## Maximum zone-centre phonon frequency without LO shift and band gap of crystals that contain zinc

The table below lists the maximum zone-centre phonon frequency without LO shift and band gap of 9 crystals that contain zinc, all calculated with vdW-DF-C09 in SIESTA.

| crystal | max. phonon at Γ, no LO shift (cm⁻¹) | band gap (eV) |
|---|---|---|
| MgZn2O3 (I-4m2) | 599.38 | 1.53 |
| LiZnN (half-Heusler) | 531.24 | 0.60 |
| Sc3ZnO (Pm-3m) | 531.06 | 0.00 |
| Zn2CuO3 (P3m1) | 515.86 | 0.00 |
| MgZn2SeS2 (P3m1) | 366.47 | 1.75 |
| Zn2TeSe (P3m1) | 234.82 | 0.71 |
| Cu2ZnSnSe4 (I-42m) | 224.82 | 0.00 |
| ZnCdSe2 (R3m) | 214.16 | 0.71 |
| ZnCdTe2 (R3m) | 177.55 | 0.72 |

There is no obvious link between band gap and maximum zone-centre phonon frequency without LO shift among these crystals.